### Computed values of degree of spin polarisation near the Fermi level and maximum atomic spin moment for crystals that contain cobalt

Calculations with PBEsol in Quantum ESPRESSO 7.5 yield the degree of spin polarisation near the Fermi level and maximum atomic spin moment of 14 crystals that contain cobalt, which the table collects.

| crystal | degree of spin polarisation (%) | max. spin moment of an atom (μB) |
|---|---|---|
| CoPtRu2Si4 (Pm) | 5.24 | 0.2 |
| CdCo2Ge (Heusler) | 33.12 | 0.3 |
| TiAl2Co3 (P-3m1) | 55.02 | 0.4 |
| CoNiB (Fmmm) | 22.47 | 0.7 |
| AlCo2Mo (Heusler) | 9.26 | 1.1 |
| Co2RhRu (R-3m) | 17.57 | 1.5 |
| CoCu (P4/nmm) | 60.61 | 1.5 |
| CoCu (Amm2) | 56.88 | 1.7 |
| Co3Ni3Cu2 (P-4m2) | 73.72 | 1.8 |
| Co5Ni4Ag (P3m1) | 69.16 | 1.8 |
| Co2Pd (Immm) | 75.37 | 1.8 |
| TiCoO3 (R-3) | 100.00 | 2.4 |
| FeCo2 (I4/mmm) | 51.07 | 2.6 |
| MnCoSn2 (Heusler) | 62.40 | 2.6 |

On the whole, a higher degree of spin polarisation near the Fermi level goes with a larger maximum atomic spin moment. TiAl2Co3 and Co2RhRu go against this tendency: TiAl2Co3 has the higher degree of spin polarisation near the Fermi level of the two (55.02 % against 17.57 %), yet its maximum atomic spin moment, 0.4 μB, is smaller than that of Co2RhRu, 1.5 μB. Co3Ni3Cu2 and FeCo2 form a second exception: Co3Ni3Cu2 has the higher degree of spin polarisation near the Fermi level (73.72 % against 51.07 %), yet its maximum atomic spin moment is smaller (1.8 μB against 2.6 μB). No crystal here exceeds TiCoO3 in degree of spin polarisation near the Fermi level, and none falls below CoPtRu2Si4.